# Status of the effective electron mass and effective hole mass calculations for crystals of space group P3m1

I have now computed effective electron mass and effective hole mass for 12 crystals of space group P3m1 with r2SCAN+rVV10, running VASP, and the results are collected in the following table. The starting point was a set of structures relaxed earlier with PBEsol. I list the mean atomic mass for reference. It comes from the chemical formula, not from the calculations.

```
crystal	electron mass (mₑ)	mean atomic mass (u)	hole mass (mₑ)
AlGa5Sb6	0.072	92.18	0.096
AlGa5As6	0.077	68.76	0.162
AlIn2AsP2	0.105	65.58	0.212
Cd4TeSeS2	0.109	90.04	0.274
AlGa5P6	0.325	46.79	0.303
AlInP2	0.356	50.94	0.335
YScN2	0.205	40.47	0.367
ScInN2	0.596	46.95	0.424
ScAlN2	0.412	24.99	0.469
SiSnC2	0.393	42.70	0.492
AlGa5N6	0.206	38.30	0.550
ScGaN2	0.468	35.67	0.672
```

The effective electron mass ranges from 0.072 mₑ for AlGa5Sb6 to 0.596 mₑ for ScInN2. Broadly, a crystal with a larger effective electron mass also has a larger effective hole mass in these results. The trend does not hold for ScInN2 and AlGa5N6. Although the effective electron mass of ScInN2 is larger (0.596 mₑ compared with 0.206 mₑ), its effective hole mass of 0.424 mₑ is smaller than the 0.550 mₑ of AlGa5N6. Averaged over the 4 crystals that contain scandium, the effective electron mass is 0.420 mₑ. For the rest it is 0.205 mₑ.